### Worked example: bulk modulus, shear modulus and density of crystals of space group Pmmm that contain oxygen

In this example, 13 crystals of space group Pmmm that contain oxygen are compared. Their bulk modulus, shear modulus and density were calculated with MACE-MPA-0, using MACE.

```
crystal	bulk modulus (GPa)	shear modulus (GPa)	density (g/cm³)
VMn3O8	135	75	4.73
Ti2GeSnO8	194	101	5.24
SnSiO4	212	112	5.59
HfTi2VO8	207	91	5.62
Ti3TaO8	193	89	5.64
BaSrTiNbO6	162	87	5.74
Mg2Zn3CdO6	155	63	5.88
Zr2HfSiO8	209	65	6.00
HfTiNb2O8	208	78	6.19
TiTaNb2O8	210	73	6.31
Re3MoO12	206	109	6.37
ZrHfGe2O8	189	93	6.52
SiGeSnPbO8	180	83	6.76
```

The lowest density in this set, 4.73 g/cm³, belongs to VMn3O8, and the highest density, 6.76 g/cm³, belongs to SiGeSnPbO8. If the density and the shear modulus of the crystals are compared, no clear pattern is found. SnSiO4 and Ti3TaO8 have nearly the same density, 5.59 g/cm³ and 5.64 g/cm³, but clearly different values of shear modulus: 112 GPa for SnSiO4 and 89 GPa for Ti3TaO8.